The values below are mean nearest-neighbour distance, elastic constant C33 and density of 11 crystals that contain selenium, computed with Stillinger-Weber as implemented in LAMMPS. The column for mean atomic mass is derived from the formula alone.

```
crystal,structure,mean nearest-neighbour distance (Å),mean atomic mass (u),C33 (GPa),density (g/cm³)
Cd5Te4Se,I-4,2.72,115.14,67.49,5.9
ZnCd4Te4Se,I-4m2,2.71,110.44,68.69,5.8
ZnCd2HgSe4,P-4m2,2.57,100.83,82.97,6.3
Zn4Cd4Te7Se,P3m1,2.63,105.21,83.17,5.8
Cd2SeS,P-4m2,2.56,83.96,96.96,5.3
Zn2HgSe2S,I-4m2,2.45,86.89,101.50,6.1
Zn5Se4S,I-4m2,2.43,67.48,104.35,5.0
ZnCd5Se3S3,P3m1,2.51,80.04,116.20,5.3
Zn5TeSe2S2,R3m,2.42,67.66,123.58,4.9
Zn6Te2SeS3,P3m1,2.43,68.55,125.44,4.9
Zn5Cd2SeS6,R3m,2.38,58.79,131.43,4.5
```

Of all entries, Cd5Te4Se has the largest mean nearest-neighbour distance, 2.72 Å, and Zn5Cd2SeS6 the smallest, 2.38 Å. As a tendency, the mean nearest-neighbour distance grows with the mean atomic mass across these crystals. The tendency does not hold for Zn2HgSe2S and Cd2SeS. With 86.89 u against 83.96 u, Zn2HgSe2S leads in mean atomic mass, while its mean nearest-neighbour distance of 2.45 Å is smaller than the 2.56 Å of Cd2SeS.